Calculated electron affinity, band gap and ionisation energy of films with (100) faces

In this table you will find 8 films with (100) faces. I computed their electron affinity, band gap and ionisation energy with PBE, running SIESTA. Before these calculations, the structures had been relaxed with another method, namely r2SCAN.

| crystal | crystal structure | film | electron affinity (eV) | band gap (eV) | ionisation energy (eV) |
|---|---|---|---|---|---|
| Sr4CoCuN4(100) | C2/m | 6.2 Å | 1.201 | 0.2 | 1.357 |
| Cs2S3(100) | Cmc2_1 | 11.4 Å | 2.300 | 1.5 | 3.842 |
| In3AsP2(100) | Imm2 | 4.2 Å | 3.340 | 1.8 | 5.173 |
| HfTiO4(100) | Pmma | 3.9 Å | 4.122 | 2.7 | 6.846 |
| LaTaSiGeO8(100) | I-4m2 | 10.4 Å | 4.226 | 2.5 | 6.738 |
| CuSbS2(100) | Pnma | 15.0 Å | 4.820 | 0.3 | 5.072 |
| Rb2SiI5Br(100) | I4mm | 15.8 Å | 4.964 | 0.4 | 5.385 |
| MgSb2O6(100) | P4_2/mnm | 4.7 Å | 6.090 | 1.9 | 7.945 |

The electron affinity ranges from 1.201 eV for Sr4CoCuN4(100) up to 6.090 eV for MgSb2O6(100). Where the electron affinity is larger, the ionisation energy is mostly higher as well. I would point to CuSbS2(100) and HfTiO4(100) as a case that goes against this. Although CuSbS2(100) has the larger electron affinity (4.820 eV, compared with 4.122 eV), its ionisation energy (5.072 eV) is lower than that of HfTiO4(100) (6.846 eV). Splitting the table into the 3 crystals that contain oxygen and the rest, I find mean values of electron affinity of 4.813 eV and 3.325 eV.